We calculated the density, mean nearest-neighbour distance and lattice parameter c of 8 crystals of space group P6/mmm that contain cobalt with LDA in CP2K 2026.2. The table reports the results. Unlike the other columns, the mean atomic mass requires no calculation beyond the formula.

```
crystal  density (g/cm³)  mean nearest-neighbour distance (Å)  mean atomic mass (u)   c (Å)
CoSn               9.224                                 2.56                  88.8  4.1458
YCo5               8.300                                 2.44                  63.9  3.8668
KIn9Co2            7.399                                 2.74                  99.2  4.1433
ScCo3B2            6.974                                 2.14                  40.6  2.9189
KGa9Co2            6.575                                 2.48                  65.4  3.7517
KZn9Co2            6.361                                 2.46                  62.1  3.6085
KAl9Co2            3.298                                 2.48                  33.3  3.7851
KMg9Co2            2.262                                 2.74                  31.3  4.0135
```

- The mean atomic mass and the density mostly rise together in this table.
- The tendency does not hold for KIn9Co2 and CoSn. Although the mean atomic mass is higher for KIn9Co2, at 99.2 u compared with 88.8 u, its density of 7.399 g/cm³ is lower than the 9.224 g/cm³ of CoSn.
- The lower density of KIn9Co2 compared with CoSn comes from the room its atoms occupy. Its volume per atom is 22.3 Å³, against 16.0 Å³ for CoSn. This outweighs the heavier atoms of KIn9Co2.